For this report I calculated the mean nearest-neighbour distance and elastic constant C33 of 13 crystals that contain lead with PET-MAD-S 1.6, using UPET, and the results are collected in the table.

```
crystal            mean nearest-neighbour distance (Å)  C33 (GPa)
BePbAs2 (R3m)                                   2.4202        124
NbPb2 (P6_222)                                  3.0211        184
LiPbAs (P4_2/mmc)                               2.6273         45
SiGe2Pb (R3m)                                   2.4912        109
Ge3Pb (P6_3mc)                                  2.5493        104
CdPbSe2 (R-3m)                                  2.9163         86
Zn2PbP2 (P-4m2)                                 2.6011        100
LiPbP (P4_2/mmc)                                2.5524         52
Li2PbSbP (P4mm)                                 2.6862         50
GeSnPb2C2 (P3m1)                                2.3367         77
GeSnPb2 (R3m)                                   2.7972         70
PdPtPbSb (P3m1)                                 2.7585        170
BaW2PbO8 (I-4)                                  1.9336         86
```

Of all the crystals in the table, NbPb2 has the highest elastic constant C33 (184 GPa) and LiPbAs the lowest (45 GPa). As far as this table shows, the elastic constant C33 does not follow the mean nearest-neighbour distance in any obvious way.

If I only take the 3 crystals that contain lithium, the mean elastic constant C33 is 49 GPa. The other crystals give a mean of 111 GPa. The mean nearest-neighbour distance is almost equal for GeSnPb2 (2.7972 Å) and PdPtPbSb (2.7585 Å). Their elastic constant C33, however, differs clearly: 70 GPa for GeSnPb2 and 170 GPa for PdPtPbSb.